This table covers 11 sheets that contain sulfur. The columns give mean nearest-neighbour distance and energy above the bulk, calculated with MACE-MPA-0+D3(BJ) using MACE 0.3.16.

```
crystal             form  mean nearest-neighbour distance (Å)  energy above the bulk (J/m²)
Cu2WSe2S2       2 layers                                 2.30                         0.500
Ga2SeS          4 layers                                 2.41                         0.372
MoS2            5 layers                                 2.41                         0.598
ZrHfS4          3 layers                                 2.54                         0.406
Hf3Se2S4        2 layers                                 2.56                         0.420
SrBiS2F         2 layers                                 2.56                         0.804
ZrHf2Se4S2  single layer                                 2.60                         0.432
Sn3Se2S4    single layer                                 2.60                         0.369
Hf2Se3S     single layer                                 2.61                         0.444
Sn4Se5S3    single layer                                 2.64                         0.366
Sb2Te2S         3 layers                                 2.90                         0.527
```

In these data, the energy above the bulk does not follow the mean nearest-neighbour distance in any clear way. The mean energy above the bulk is 0.415 J/m² among the 7 crystals that contain selenium. It is 0.584 J/m² among the others. SrBiS2F has the highest energy above the bulk in the table, at 0.804 J/m². Sn4Se5S3 has the lowest, at 0.366 J/m². With a mean nearest-neighbour distance of 2.54 Å, ZrHfS4 nearly matches SrBiS2F at 2.56 Å. The energy above the bulk is 0.406 J/m² for ZrHfS4 but 0.804 J/m² for SrBiS2F.